Using PET-MAD-S 1.6 within UPET, we calculated the substitution energy and change in volume per atom of 20 point defects in crystals that contain zinc. The results are collected in the table.

```
crystal     crystal structure                                                               defect  substitution energy (eV)  change in volume (%)
MgZn3CdO5                 R3m                                           Ga-doped, cell of 40 atoms                     -2.18                  -1.8
MgZn3O4                  P3m1                                            Y-doped, cell of 32 atoms                     -0.78                   2.9
LiZn                    Fd-3m                                           Ga-doped, cell of 32 atoms                     -0.44                   0.1
Zn2TeSe                    P2                                           Br-doped, cell of 24 atoms                     -0.36                   0.4
ZnAg2SnS4                 I-4                                           Ge-doped, cell of 32 atoms                      0.13                  -1.7
ZnHgSeS                  Pmm2                                           Cu-doped, cell of 32 atoms                      0.14                  -2.4
Zn2PBr                   P3m1                                           Te-doped, cell of 36 atoms                      0.21                   2.5
Zn2Ag3                   R-3m                                           Hg-doped, cell of 35 atoms                      0.26                   1.2
Li4Zn4As3P              P-43m                                           Cd-doped, cell of 24 atoms                      0.32                   2.6
CaMgZn4As4               P2/m                                           Lu-doped, cell of 40 atoms                      0.35                  -0.7
Zn5Te3Se2               I-4m2                                            I-doped, cell of 30 atoms                      0.46                   0.9
ZnSiP2                  I-42d                                           Ge-doped, cell of 32 atoms                      0.46                   0.7
ZnCu                     R-3m  Hf-doped, +1.5% biaxial strain in the (111) plane, cell of 32 atoms                      0.57                   1.2
ZnGa2S4                   I-4                                           Si-doped, cell of 35 atoms                      0.71                  -0.6
ZnTe              zinc blende                                           As-doped, cell of 32 atoms                      1.02                  -1.4
Li4Zn4AsP3              P-43m                                           Ag-doped, cell of 24 atoms                      1.13                   1.2
ZnSnP2                  I-42d                                            N-doped, cell of 32 atoms                      1.21                  -3.2
LaZnSbS                P4/nmm                                           Sr-doped, cell of 32 atoms                      1.22                   1.0
Cu2ZnSnS4                 I-4                                           Ag-doped, cell of 32 atoms                      1.84                  -0.7
ZnAlPt6                P4/mmm                                           Ge-doped, cell of 32 atoms                      1.90                   0.1
```

A comparison of the substitution energy with the change in volume per atom yields no discernible pattern across this set. Among the crystals considered, Ge-doped ZnAlPt6 has the highest substitution energy (1.90 eV), while Ga-doped MgZn3CdO5 has the lowest (-2.18 eV).

The energies listed correspond to neutral defects, with the pure elements serving as the reservoir for exchanged atoms.